Band gaps across crystals of space group P6_3/mmc that contain sulfur

Here are band gaps for 6 crystals of space group P6_3/mmc that contain sulfur. None of these are measured. They were calculated with AM05 in Quantum ESPRESSO. The crystal structures were relaxed beforehand with PBEsol. The mean atomic mass is not a calculated result. It follows from the formula.

```
crystal	mean atomic mass (u)	band gap (eV)
InTlS2	95.8	0.18
AlInS3	47.6	1.13
TlBiS2	119.4	0.40
ScTlS2	78.4	0.80
TlAuS2	116.4	0.00
NaNbS2	45.0	0.62
```

Compare band gap and mean atomic mass. In most cases, the crystal with the larger band gap has the lower mean atomic mass. AlInS3 and NaNbS2 are one exception. The band gap of AlInS3 is larger (1.13 eV against 0.62 eV). But its mean atomic mass is higher (47.6 u against 45.0 u). The band gap ranges from 0.00 eV for TlAuS2 to 1.13 eV for AlInS3.